**Computed formation energy, density and volume per atom of selected crystals of space group Fm-3m**

The table lists the formation energy, density and volume per atom of 13 crystals of space group Fm-3m, calculated with PET-MAD-S 1.6+D3(BJ) in UPET. The column of mean atomic masses follows from the formulas and requires no calculation of the crystals.

| crystal | formation energy (eV/atom) | mean atomic mass (u) | density (g/cm³) | volume per atom (Å³) |
|---|---|---|---|---|
| Cs2GeH6 | -0.109 | 38 | 3.63 | 17.514 |
| Ba6BiAsN2 | -1.031 | 114 | 5.94 | 31.771 |
| Na2TaNbS6 | -1.085 | 51 | 3.83 | 22.189 |
| Cs2AgSbI6 | -1.180 | 126 | 4.96 | 42.080 |
| Cs2TaNbS6 | -1.284 | 73 | 5.19 | 23.404 |
| Rb2TaNbS6 | -1.291 | 64 | 4.62 | 22.890 |
| K2AgSbCl6 | -1.466 | 52 | 2.98 | 29.026 |
| Cs2AgSbCl6 | -1.575 | 71 | 3.90 | 30.142 |
| Rb2SnCl6 | -1.836 | 56 | 3.30 | 28.064 |
| Cs2SnCl6 | -1.874 | 66 | 3.60 | 30.566 |
| BiF3 | -2.459 | 66 | 9.59 | 11.519 |
| Cs2SnF6 | -3.040 | 55 | 4.42 | 20.821 |
| Cs2GeF6 | -3.062 | 50 | 4.25 | 19.657 |

- Cs2AgSbI6 has the largest volume per atom of all entries, 42.080 Å³, while BiF3 has the smallest volume per atom, 11.519 Å³.
- Crystals with a higher mean atomic mass tend to have a larger volume per atom, although not without exception.
- BiF3 and K2AgSbCl6 do not follow this trend. BiF3 has the higher mean atomic mass (66 u against 52 u), but its volume per atom is smaller (11.519 Å³ against 29.026 Å³).
- Likewise, the mean atomic mass of Cs2TaNbS6 (73 u) is higher than that of Cs2SnCl6 (66 u), while the volume per atom of Cs2TaNbS6 (23.404 Å³) is smaller than that of Cs2SnCl6 (30.566 Å³).
- The 3 crystals that contain silver have a mean volume per atom of 33.749 Å³, compared with 22.840 Å³ for the others.